Here are 6 gold vacancies in crystals that contain palladium. The outward shift of the neighbours and maximum shift of a host atom in each row come from EAM calculations run in LAMMPS 22 Jul 2025.

```json
[
  {"crystal": "Au2Pd", "crystal structure": "I4/mmm", "defect": "Au vacancy, cell of 26 atoms", "mean outward shift of neighbours (Å)": -0.026, "max. shift of a host atom (Å)": 0.03},
  {"crystal": "AuPd2", "crystal structure": "Immm", "defect": "Au vacancy, cell of 26 atoms", "mean outward shift of neighbours (Å)": -0.030, "max. shift of a host atom (Å)": 0.04},
  {"crystal": "AuPd3", "crystal structure": "Cu3Au type", "defect": "Au vacancy, cell of 31 atoms", "mean outward shift of neighbours (Å)": -0.044, "max. shift of a host atom (Å)": 0.04},
  {"crystal": "AuPd", "crystal structure": "R-3m", "defect": "Au vacancy, +0.75% biaxial strain in the (0001) plane, cell of 31 atoms", "mean outward shift of neighbours (Å)": -0.043, "max. shift of a host atom (Å)": 0.05},
  {"crystal": "Au3Pd", "crystal structure": "I4/mmm", "defect": "Au vacancy (site 1 of 2), cell of 31 atoms", "mean outward shift of neighbours (Å)": -0.039, "max. shift of a host atom (Å)": 0.05},
  {"crystal": "Au2PdPt", "crystal structure": "P2/m", "defect": "Au vacancy (next to 6 Au, 2 Pd and 4 Pt), cell of 31 atoms", "mean outward shift of neighbours (Å)": -0.054, "max. shift of a host atom (Å)": 0.09}
]
```

Crystals with a larger maximum shift of a host atom mostly have a smaller outward shift of the neighbours. The Au vacancy in AuPd3 and the Au vacancy in Au3Pd are one counterexample. The maximum shift of a host atom of the Au vacancy in Au3Pd (0.05 Å) is larger than that of the Au vacancy in AuPd3 (0.04 Å), but the outward shift of the neighbours of the Au vacancy in Au3Pd (-0.039 Å) is larger than that of the Au vacancy in AuPd3 (-0.044 Å).